# Mean nearest-neighbour distance, band gap and formation energy across crystals of space group P2/m that contain gallium

The table below lists the mean nearest-neighbour distance, band gap and formation energy of 8 crystals of space group P2/m that contain gallium, calculated with PBE in VASP 6.6.1.

| crystal | mean nearest-neighbour distance (Å) | band gap (eV) | formation energy (eV/atom) |
|---|---|---|---|
| ScGaCu2O4 | 1.9091 | 1.4 | -1.82 |
| YSc4GaN6 | 2.2425 | 0.3 | -1.49 |
| YScAlGaN4 | 2.0856 | 0.7 | -1.00 |
| Sc2GaInN4 | 2.2357 | 1.6 | -0.81 |
| Zr2Ti2Al3Ga | 2.9120 | 0.0 | -0.41 |
| GaCu7 | 2.5730 | 0.0 | -0.02 |
| ZnGaHgP2 | 2.5499 | 0.0 | 0.11 |
| ZnGaHgSb2 | 2.8934 | 0.0 | 0.14 |

Of the crystals in the table, Zr2Ti2Al3Ga has the largest mean nearest-neighbour distance, 2.9120 Å, and ScGaCu2O4 the smallest, 1.9091 Å. We can see a general tendency here: where the band gap is larger, the mean nearest-neighbour distance is mostly smaller. Looking closely, Sc2GaInN4 and ScGaCu2O4 do not fit the pattern. The band gap is 1.6 eV for Sc2GaInN4 and 1.4 eV for ScGaCu2O4, while the mean nearest-neighbour distance is 2.2357 Å for Sc2GaInN4 and 1.9091 Å for ScGaCu2O4, so the mean nearest-neighbour distance of Sc2GaInN4 is larger.